The data cover 18 crystals of space group P-6m2 that contain sulfur. Their elastic constant C11, mean nearest-neighbour distance, bulk modulus and shear modulus were computed in UPET at the PET-OMat-S level.

| crystal | C11 (GPa) | mean nearest-neighbour distance (Å) | bulk modulus (GPa) | shear modulus (GPa) |
|---|---|---|---|---|
| Na6SiS | 27 | 2.945 | 19.21 | 4.2 |
| Na2Be3S4 | 119 | 2.223 | 37.19 | 18.9 |
| Ca3Se2S | 88 | 2.941 | 49.09 | 30.2 |
| Y2MgS4 | 59 | 2.529 | 51.92 | 8.7 |
| Ca3SeS2 | 94 | 2.882 | 52.92 | 31.9 |
| Y2MgSiS6 | 76 | 2.462 | 55.30 | 12.5 |
| Y2Se2S | 89 | 2.775 | 56.00 | 16.2 |
| CaY2SnS6 | 70 | 2.607 | 56.48 | 7.2 |
| Y2MgTiS6 | 99 | 2.512 | 58.69 | 19.3 |
| Y2MgSnS6 | 73 | 2.535 | 63.00 | 12.2 |
| VIn2CS | 135 | 2.447 | 74.91 | 22.8 |
| V2CuAuS4 | 122 | 2.283 | 89.23 | 40.6 |
| V2SeS | 162 | 2.419 | 105.27 | 85.7 |
| Co2SeS | 172 | 2.381 | 109.94 | 34.0 |
| Ti3SeS2 | 203 | 2.501 | 126.35 | 92.7 |
| YNbSN2 | 233 | 2.217 | 151.80 | 50.1 |
| TiWSN | 200 | 2.232 | 161.36 | 47.6 |
| TiWCS | 322 | 2.245 | 192.93 | 89.7 |

The largest value of the shear modulus is 92.7 GPa, for Ti3SeS2. The smallest is 4.2 GPa, for Na6SiS. In most cases, the crystal with the higher elastic constant C11 also has the higher shear modulus. Some pairs break this pattern. Na2Be3S4 and Ca3Se2S form an exception. The elastic constant C11 of Na2Be3S4 is 119 GPa, against 88 GPa for Ca3Se2S. The shear modulus of Na2Be3S4 is 18.9 GPa, which is lower than the 30.2 GPa of Ca3Se2S. VIn2CS and Ca3SeS2 form one more exception. With 135 GPa, VIn2CS has a higher elastic constant C11 than Ca3SeS2 with 94 GPa. Even so, VIn2CS has a lower shear modulus, at 22.8 GPa against 31.9 GPa. A mean shear modulus of 62.3 GPa holds for the 4 crystals that contain titanium. The remaining crystals give a mean of 26.8 GPa. Whether all of these crystals can be produced is not settled by these calculations. Some are known only as computed structures.